Quantum ESPRESSO 7.5 was used with LDA for all entries. The table holds minimum direct gap and ionisation energy. It covers 11 films with (10-10) faces. Before these calculations, the structures were relaxed. The method for that step was PBE.

| crystal | crystal structure | film | minimum direct gap (eV) | ionisation energy (eV) |
|---|---|---|---|---|
| LiCl(10-10) | wurtzite | 6.8 Å | 5.6 | 7.76 |
| ZnO(10-10) | – | 11 Å, Zn at the surface | 0.9 | 6.26 |
| MgCd2O3(10-10) | P-3m1 | 5.6 Å | 0.7 | 5.97 |
| Zn3Te2Se(10-10) | – | 11 Å, Se at the surface | 1.2 | 5.70 |
| AlAs(10-10) | wurtzite | 10.5 Å | 1.6 | 5.54 |
| CdTe(10-10) | wurtzite | 16.2 Å | 0.9 | 5.50 |
| Zn3CdO4(10-10) | – | 11 Å, Cd at the surface | 0.3 | 5.46 |
| ZnTe(10-10) | – | 11 Å, Te at the surface | 1.4 | 5.44 |
| CdPbTe2(10-10) | R-3m | 7.8 Å | 0.7 | 5.14 |
| SiC(10-10) | wurtzite | 21.4 Å, H-capped | 2.7 | 5.07 |
| Sc2GaN3(10-10) | P-3m1 | 8.2 Å | 0.9 | 4.59 |

The top value of the minimum direct gap belongs to LiCl(10-10): 5.6 eV. The bottom value belongs to Zn3CdO4(10-10): 0.3 eV. Sort the crystals by ionisation energy. The minimum direct gap then shows no clear order. The mean minimum direct gap is 0.7 eV for the 4 crystals that contain cadmium. It is 2.0 eV for the remaining ones.